Films that contain silicon: ionisation energy, minimum direct gap and electron affinity

This table holds ionisation energy, minimum direct gap and electron affinity for 7 films that contain silicon. The values come from optB88-vdW calculations run in SIESTA 5.4.2. All structures used here come from a prior relaxation with PBE.

<table>
<tr><th>crystal</th><th>crystal structure</th><th>film</th><th>ionisation energy (eV)</th><th>minimum direct gap (eV)</th><th>electron affinity (eV)</th></tr>
<tr><td>SiGeO4(110)</td><td>C222_1</td><td>5.1 Å</td><td>8.6</td><td>4.238</td><td>4.4</td></tr>
<tr><td>ZnSiN2(11-20)</td><td>R3m</td><td>6.1 Å</td><td>5.8</td><td>1.543</td><td>4.4</td></tr>
<tr><td>SiGe5(010)</td><td>Imm2</td><td>18.2 Å, H-capped</td><td>4.5</td><td>0.679</td><td>4.0</td></tr>
<tr><td>Si5Ge(11-20)</td><td>P3m1</td><td>3.9 Å, H-capped</td><td>5.3</td><td>2.220</td><td>3.1</td></tr>
<tr><td>Si2CN4(100)</td><td>Aea2</td><td>5.5 Å</td><td>6.6</td><td>3.571</td><td>3.0</td></tr>
<tr><td>SiC(110)</td><td>zinc blende</td><td>6.2 Å, H-capped</td><td>5.4</td><td>2.641</td><td>2.8</td></tr>
<tr><td>MgSiN2(010)</td><td>Pna2_1</td><td>13.0 Å</td><td>5.6</td><td>3.277</td><td>2.5</td></tr>
</table>

The ionisation energy ranges from 4.5 eV for SiGe5(010) up to 8.6 eV for SiGeO4(110). The minimum direct gap and the ionisation energy tend to rise together: a larger minimum direct gap usually comes with a higher ionisation energy. Compare SiC(110) with ZnSiN2(11-20). With 2.641 eV, SiC(110) has a larger minimum direct gap than ZnSiN2(11-20) (1.543 eV), and still its ionisation energy of 5.4 eV is lower than that of ZnSiN2(11-20), which is 5.8 eV.